## Screening of crystals of space group F222 that contain silicon by mean nearest-neighbour distance, lattice parameter b and density

The table below lists the mean nearest-neighbour distance, lattice parameter b and density of 12 crystals of space group F222 that contain silicon, all calculated with MACE-MPA-0 in MACE.

```
crystal,mean nearest-neighbour distance (Å),b (Å),density (g/cm³)
ZrSiGe,2.708,8.699,6.2
CuAuHg2Si2,2.696,8.290,10.7
ZrNiSi2Ge2,2.689,8.367,6.2
HfTiSi2Ge2,2.646,8.589,7.4
ZrTiSi4,2.611,8.397,4.6
HfMoSi4,2.599,8.327,7.2
TiNbSi4,2.568,8.300,4.8
TiTaSi4,2.567,8.253,6.6
VSiGe,2.527,8.133,6.2
Zn2CuAuSi2,2.517,7.874,7.9
TiVSi4,2.501,8.052,4.4
VMoSi4,2.498,8.044,5.5
```

The lattice parameter b and the mean nearest-neighbour distance follow each other fairly well. A larger lattice parameter b usually means a larger mean nearest-neighbour distance. Compare ZrTiSi4 with CuAuHg2Si2: the lattice parameter b is larger for ZrTiSi4 (8.397 Å against 8.290 Å), while the mean nearest-neighbour distance is smaller (2.611 Å against 2.696 Å). For the 3 entries that contain zirconium, the mean lattice parameter b comes to 8.488 Å, while the remaining crystals average 8.207 Å. The largest lattice parameter b belongs to ZrSiGe and the smallest lattice parameter b to Zn2CuAuSi2, with 8.699 Å and 7.874 Å respectively.